Table of density, volume per atom and formation energy for crystals that contain germanium

The density, volume per atom and formation energy given here for 16 crystals that contain germanium are calculated values (SevenNet-0, SevenNet 0.13.0).

| crystal | structure | density (g/cm³) | volume per atom (Å³) | formation energy (eV/atom) |
|---|---|---|---|---|
| ZrTi2GeO8 | P-1 | 4.83 | 11.107 | -2.7377 |
| LaNbSiGeO8 | I-4m2 | 5.06 | 12.595 | -2.5114 |
| HfGe3F10 | Pmmm | 5.64 | 12.331 | -2.3956 |
| SiGeO4 | P321 | 2.64 | 17.242 | -2.2330 |
| Zn4SiGeO8 | I-4 | 4.76 | 12.228 | -1.8225 |
| Ge2SnO6 | C2/c | 4.81 | 13.795 | -1.6352 |
| Si5GeN8 | Pm | 3.53 | 10.936 | -0.9732 |
| Th2SiGeTe2 | P4/mmm | 8.37 | 27.105 | -0.9726 |
| Si3Ge3N8 | P-6 | 4.24 | 11.587 | -0.6244 |
| Co2NiPdSi3Ge | Pm | 7.00 | 13.040 | -0.4997 |
| CoNiSiGe | Pm | 7.16 | 12.652 | -0.4070 |
| W3MoSi7Ge | Imm2 | 9.12 | 13.905 | -0.3991 |
| GeSn3Te4 | Pm-3m | 6.19 | 31.500 | -0.2550 |
| ZnGeN2 | Pna2_1 | 5.87 | 11.741 | -0.2435 |
| Ru8SiGe3 | P-6m2 | 10.39 | 14.051 | -0.1517 |
| Co4NiGe | P-6m2 | 9.00 | 11.287 | -0.0126 |

Among the listed crystals, the formation energy is highest for Co4NiGe (-0.0126 eV/atom) and lowest for ZrTi2GeO8 (-2.7377 eV/atom). The formation energy tends to increase with the density: crystals whose density is higher mostly have a higher formation energy. An exception is LaNbSiGeO8: its density is higher than that of Si5GeN8 (5.06 g/cm³ against 3.53 g/cm³), yet its formation energy is lower (-2.5114 eV/atom against -0.9732 eV/atom). Although the density of ZrTi2GeO8 (4.83 g/cm³) is close to that of Ge2SnO6 (4.81 g/cm³), their formation energy differs markedly: -2.7377 eV/atom against -1.6352 eV/atom. Averaged over the 5 crystals that contain oxygen, the formation energy is -2.1880 eV/atom, while the other crystals give a mean of -0.6304 eV/atom.